A table of mean nearest-neighbour distance, bulk modulus and shear modulus for crystals that contain tin

All of the numbers in the following table come from calculations with SevenNet-l3i5, run in SevenNet 0.13.0. They give the mean nearest-neighbour distance, bulk modulus and shear modulus of 15 crystals that contain tin.

| crystal | structure | mean nearest-neighbour distance (Å) | bulk modulus (GPa) | shear modulus (GPa) |
|---|---|---|---|---|
| Si2GeSnO8 | P2/m | 1.83 | 228.6 | 140.05 |
| Li4SnS3O | Cmc2_1 | 2.16 | 38.4 | 17.99 |
| MgSi2SnO7 | C2 | 1.72 | 149.7 | 63.97 |
| MgZn3SnO6 | R3m | 2.02 | 129.1 | 42.78 |
| Sn2SeO3 | R-3m | 2.22 | 66.9 | 34.14 |
| Li4Cd2SnPb | R-3m | 2.90 | 31.3 | 7.25 |
| Si2GeSn3N8 | C2 | 1.83 | 149.8 | 64.35 |
| Cu3Ag3Sn2 | Pmm2 | 2.78 | 90.3 | 16.13 |
| LiInSnO4 | Pmc2_1 | 2.03 | 100.0 | 51.87 |
| Nb6InSn | Pm-3 | 2.71 | 161.3 | 42.43 |
| Si5Sn2Pb | Pm | 2.53 | 53.2 | 25.44 |
| HfWGeSnO8 | Imm2 | 2.00 | 198.9 | 71.87 |
| SiGeSn2O6 | R3 | 1.89 | 34.9 | 17.96 |
| BaSnO2 | P2_1/c | 2.25 | 42.5 | 19.66 |
| Si7Sn | Pmm2 | 2.40 | 73.7 | 39.05 |

Reading down the column, we find that the mean nearest-neighbour distance is largest for Li4Cd2SnPb, at 2.90 Å, and smallest for MgSi2SnO7, at 1.72 Å. In most cases, the crystal with the larger mean nearest-neighbour distance of a pair is also the one whose shear modulus is lower, so one property tends to fall as the other rises. We should not expect the rule to hold for every pair. For Nb6InSn and SiGeSn2O6, the mean nearest-neighbour distance values are 2.71 Å and 1.89 Å, so Nb6InSn has the larger one, but the shear modulus values are 42.43 GPa and 17.96 GPa, and the shear modulus of Nb6InSn is higher.